What follows is a set of 9 point defects in crystals that contain indium, with the substitution energy and change in volume per atom of each worked out by calculation with PBE+D3(BJ) in GPAW.

```
crystal    crystal structure                      defect  substitution energy (eV)  change in volume (%)
GaInTe2                P-6m2  Hg-doped, cell of 32 atoms                       0.6                -1.407
Ga3InTe4                P3m1  Fe-doped, cell of 32 atoms                       1.6                -1.241
In4TeSe2S               P3m1  Al-doped, cell of 32 atoms                      -0.3                -1.012
InSe                     R3m  As-doped, cell of 28 atoms                       1.5                -0.499
VInP2I2                P-6m2  Te-doped, cell of 24 atoms                       1.0                -0.320
GaInTeSe                P3m1  Si-doped, cell of 32 atoms                       1.4                -0.160
Ga3InSe3S               P3m1  Cl-doped, cell of 32 atoms                       0.5                 0.185
GaInSeS                 P3m1  Br-doped, cell of 32 atoms                       0.9                 1.261
GaIn3Se4                P3m1  Te-doped, cell of 32 atoms                       0.6                 1.366
```

In this table, the substitution energy does not rise or fall in any consistent way with the change in volume per atom. Among the 3 crystals that contain sulfur, the mean substitution energy comes to 0.4 eV, whereas the other crystals average 1.1 eV. All defects considered are neutral. Their energies are given for atoms swapped with the pure elements.